# A comparison of extinction coefficient at 193 nm and extinction coefficient at 589 nm among crystals that contain cadmium

Here we give the extinction coefficient at 193 nm and extinction coefficient at 589 nm for 6 crystals that contain cadmium. These are calculated values, obtained with mTASK in VASP 6.6.1. All calculations start from structures previously relaxed with r2SCAN. The mean atomic mass is not a calculated result. It follows directly from the chemical formula.

| crystal | extinction coefficient at 193 nm | mean atomic mass (u) | extinction coefficient at 589 nm |
|---|---|---|---|
| CdS (rock salt) | 2.355 | 72 | 0.000 |
| CdSiP2 (P-4m2) | 2.447 | 51 | 0.163 |
| CdHgS2 (P4/mmm) | 2.022 | 94 | 0.199 |
| CdGeP2 (P-4m2) | 2.161 | 62 | 0.316 |
| CdSnP2 (P-4m2) | 2.193 | 73 | 0.489 |
| CdPbP2 (P-4m2) | 1.998 | 95 | 1.270 |

Where the extinction coefficient at 589 nm is higher, the extinction coefficient at 193 nm is usually lower. CdSnP2 goes against the trend when set beside CdHgS2. Its extinction coefficient at 589 nm is higher, 0.489 against 0.199, while its extinction coefficient at 193 nm is higher, 2.193 against 2.022.